Calculated effective hole mass, lattice parameter c and formation energy of 15 crystals of space group Pna2_1 are collected in the table. All values were obtained with r2SCAN in VASP.

| crystal | hole mass (mₑ) | c (Å) | formation energy (eV/atom) |
|---|---|---|---|
| LiAlO2 | 2.97 | 4.8886 | -3.0266 |
| LiGaO2 | 1.16 | 5.0125 | -2.2522 |
| ZnCl2 | 1.40 | 6.1335 | -1.3607 |
| LiAlSe2 | 0.76 | 6.5498 | -1.2783 |
| LiGaSe2 | 0.60 | 6.5841 | -1.0657 |
| LiInSe2 | 0.67 | 6.8582 | -1.0585 |
| ZnSiN2 | 1.17 | 5.0252 | -1.0054 |
| InAlN2 | 0.56 | 5.3615 | -0.8965 |
| MgGeN2 | 0.60 | 5.1718 | -0.7818 |
| MgGeP2 | 0.38 | 6.4722 | -0.3976 |
| ZnGeN2 | 0.56 | 5.1931 | -0.3708 |
| MgGeAs2 | 0.24 | 6.7319 | -0.3613 |
| CdP2 | 0.56 | 5.1933 | -0.1953 |
| MgGeSb2 | 0.16 | 7.3220 | -0.1271 |
| ZnSnN2 | 0.24 | 5.4800 | -0.1222 |

The largest effective hole mass in the set belongs to LiAlO2, at 2.97 mₑ, while MgGeSb2 has the smallest effective hole mass, at 0.16 mₑ. A larger effective hole mass is, in most cases, accompanied by a lower formation energy. Compared with LiAlSe2, ZnSiN2 has a larger effective hole mass (1.17 mₑ against 0.76 mₑ) but a higher formation energy (-1.0054 eV/atom against -1.2783 eV/atom), contrary to the trend. Averaged over the 3 crystals that contain aluminium, the effective hole mass is 1.43 mₑ, against 0.65 mₑ for the other crystals. In the series ZnSiN2 1.17 mₑ, ZnGeN2 0.56 mₑ, ZnSnN2 0.24 mₑ, the effective hole mass falls at each step down the group. The effective hole mass of LiGaO2 (1.16 mₑ) is close to that of ZnSiN2 (1.17 mₑ), whereas their formation energy differs clearly, -2.2522 eV/atom compared with -1.0054 eV/atom.